Values of volume per atom and density across crystals that contain tantalum

For 9 crystals that contain tantalum, the volume per atom and density were calculated with revPBE+D3(BJ) using VASP 6.6.1 and are given below. The mean atomic mass is not a calculated result but follows from the chemical formula.

```
crystal         structure  volume per atom (Å³)  mean atomic mass (u)  density (g/cm³)
TaN             rock salt                 10.46                    97            15.47
TaN             NiAs type                 10.60                    97            15.27
TaC             rock salt                 10.90                    96            14.70
TaN                 P-62m                 11.22                    97            14.43
KTaO3    cubic perovskite                 12.90                    54             6.90
Ta2N            CdI2 type                 13.13                   125            15.85
TaSi2              P6_422                 13.90                    79             9.44
TaS2            CdI2 type                 17.74                    82             7.65
TaSe2           CdI2 type                 20.22                   113             9.28
```

- In most cases, the density is higher where the mean atomic mass is higher.
- TaSe2 departs from this trend: its mean atomic mass of 113 u exceeds the 96 u of TaC, yet its density of 9.28 g/cm³ is lower than the 14.70 g/cm³ of TaC.
- Comparing TaSe2 with TaC, the former has the heavier atoms yet the lower density. The difference in volume per atom, 20.22 Å³ versus 10.90 Å³, explains this.
- The highest density belongs to Ta2N (15.85 g/cm³), the lowest to KTaO3 (6.90 g/cm³).